The maximum shift of a host atom and maximum gap near the Fermi level of 7 point defects in crystals that contain silicon were calculated with r2SCAN, using VASP, and are collected in the table.

| crystal | crystal structure | defect | max. shift of a host atom (Å) | max. gap near the Fermi level (eV) |
|---|---|---|---|---|
| Ge2SiN4 | I-42d | Ge-on-Si antisite, cell of 28 atoms | 0.09 | 3.04 |
| BaSi6N8O | Imm2 | Si vacancy (next to 3 N and 1 O), cell of 31 atoms | 0.19 | 3.40 |
| SiGe | zinc blende | Ge-on-Si antisite, cell of 32 atoms | 0.04 | 0.76 |
| TiSi2GeO8 | Immm | Ti-on-Si antisite, cell of 36 atoms | 0.16 | 2.06 |
| SiGe3 | P2_1/m | Ge-on-Si antisite, cell of 32 atoms | 0.04 | 0.26 |
| SnSiO4 | P-42_1m | Sn vacancy, cell of 23 atoms | 0.11 | 1.97 |
| ZnSiCl6 | R-3 | Si-on-Zn antisite, cell of 32 atoms | 0.09 | 2.10 |

On the whole, the maximum gap near the Fermi level is larger where the maximum shift of a host atom is larger. Compare the Ti-on-Si antisite in TiSi2GeO8 with the Ge-on-Si antisite in Ge2SiN4: the maximum shift of a host atom is 0.16 Å and 0.09 Å respectively, so the Ti-on-Si antisite in TiSi2GeO8 has the larger maximum shift of a host atom, yet its maximum gap near the Fermi level is smaller (2.06 eV against 3.04 eV).